The table below gives the band gaps of 7 crystals of space group R3c, calculated with MS2 in VASP. The calculations used crystal structures that had previously been relaxed with PBEsol. The column for mean atomic mass requires no calculation, since it follows from the formula.

| crystal | mean atomic mass (u) | band gap (eV) |
|---|---|---|
| NiAsO3 | 36.32 | 0.000 |
| ScAlO3 | 23.99 | 5.306 |
| SnPbO3 | 74.78 | 1.912 |
| CoAsO3 | 36.37 | 0.941 |
| AlGaO3 | 28.94 | 4.191 |
| ScGaO3 | 32.54 | 4.151 |
| AlInO3 | 37.96 | 2.700 |

In the table, ScAlO3 has the largest band gap and NiAsO3 the smallest band gap, with values of 5.306 eV and 0.000 eV respectively. There is a general tendency for the mean atomic mass to be lower where the band gap is larger. This does not hold for SnPbO3 and NiAsO3. The band gap of SnPbO3 is larger, at 1.912 eV against 0.000 eV, but its mean atomic mass is higher, at 74.78 u against 36.32 u.